## Elastic constants C13 of selected crystals that contain arsenic

For 7 crystals that contain arsenic I calculated elastic constants C13 with PET-OMAD-S+D3(BJ). The runs were done in UPET 0.3.1, and the results are in the table. The mean atomic mass is not a calculated result. It follows directly from the formula. Not all of these crystals are necessarily makeable. The calculations don't address that, and some exist only on paper.

```
crystal      structure  C13 (GPa)  mean atomic mass (u)
Al5SbAs2P2       I-4m2       58.7                  46.8
Al2BSbAs2        I-4m2       58.7                  56.1
Ga2AsP           P-4m2       58.0                  61.3
ScAsTe2Se          R3m       47.6                  90.8
Ca3Ag3Sb2As      P-62m       45.6                  84.7
In2SbAs          P-4m2       42.6                 106.6
AlGa5As4P2          R3       35.3                  61.4
```

In most cases, the crystal with the higher elastic constant C13 has the lower mean atomic mass. ScAsTe2Se goes against this: its elastic constant C13 is higher than that of AlGa5As4P2 (47.6 GPa against 35.3 GPa), yet its mean atomic mass is higher (90.8 u against 61.4 u).